Computed change in volume per atom and substitution energy of silicon-doped crystals that contain oxygen

The change in volume per atom and substitution energy shown here for 10 silicon-doped crystals that contain oxygen were obtained by calculation, with PET-OMat-S as the method and UPET as the program.

```
crystal     crystal structure                      defect  change in volume (%)  substitution energy (eV)
InBO3                    R-3c  Si-doped, cell of 40 atoms                 1.792                     1.419
GePbB2O6                  R-3  Si-doped, cell of 40 atoms                 1.757                     0.630
GaBO3                    R-3c  Si-doped, cell of 40 atoms                 0.856                     1.263
Be2Al3GaO8                 Pm  Si-doped, cell of 42 atoms                −0.722                     1.525
Ga2CdO4                spinel  Si-doped, cell of 28 atoms                −0.738                    −0.852
Sr2TaAlO6                C2/m  Si-doped, cell of 40 atoms                −1.303                     2.085
ScAlGa2O6                  R3  Si-doped, cell of 40 atoms                −1.454                    −0.903
CdGeO3                   R-3c  Si-doped, cell of 40 atoms                −1.528                    −2.426
ZrHfGe2O8                 I-4  Si-doped, cell of 24 atoms                −1.529                    −2.982
HfGeO4                   Cmmm  Si-doped, cell of 24 atoms                −2.145                    −2.349
```

No crystal in the table exceeds Si-doped Sr2TaAlO6 in substitution energy, which reaches 2.085 eV there, and none falls below Si-doped ZrHfGe2O8, at −2.982 eV. On the whole, crystals with a higher substitution energy also have a larger change in volume per atom, though the pattern is not without exceptions. The tendency does not always hold. For Si-doped Sr2TaAlO6 the substitution energy is 2.085 eV, for Si-doped GePbB2O6 it is 0.630 eV. The change in volume per atom of Si-doped Sr2TaAlO6 is −1.303 %, which is smaller than the 1.757 % of Si-doped GePbB2O6. The mean substitution energy is −1.782 eV for the 4 crystals that contain germanium and 0.756 eV for all the others. Each defect is neutral, and its energy is for atoms exchanged with the pure elements.